Computed band gaps for a set of crystals of two elements

The table below lists the band gaps of 9 crystals of two elements, calculated with WC in ABINIT. The calculations were performed on structures that had been relaxed with rev-vdW-DF2 beforehand. It should be added that the mean atomic mass follows from the formula alone and is not an outcome of the calculations.

| crystal | structure | band gap (eV) | mean atomic mass (u) |
|---|---|---|---|
| BN | P-6m2 | 4.265 | 12.4 |
| BN | P6_3/mmc | 3.436 | 12.4 |
| ClF3 | Cmc2_1 | 2.534 | 23.1 |
| BrF3 | Cmc2_1 | 1.943 | 34.2 |
| IF3 | Cmc2_1 | 1.790 | 46.0 |
| CuO | P4/nmm | 0.000 | 39.8 |
| CuO | rock salt | 0.000 | 39.8 |
| CuO | wurtzite | 0.000 | 39.8 |
| SnSe | rock salt | 0.000 | 98.8 |

In the majority of cases, the crystals of larger band gap are those of lower mean atomic mass. IF3 and CuO (P4/nmm) go against this tendency. IF3 has the larger band gap of the two (1.790 eV against 0.000 eV). Yet its mean atomic mass is higher: 46.0 u against 39.8 u.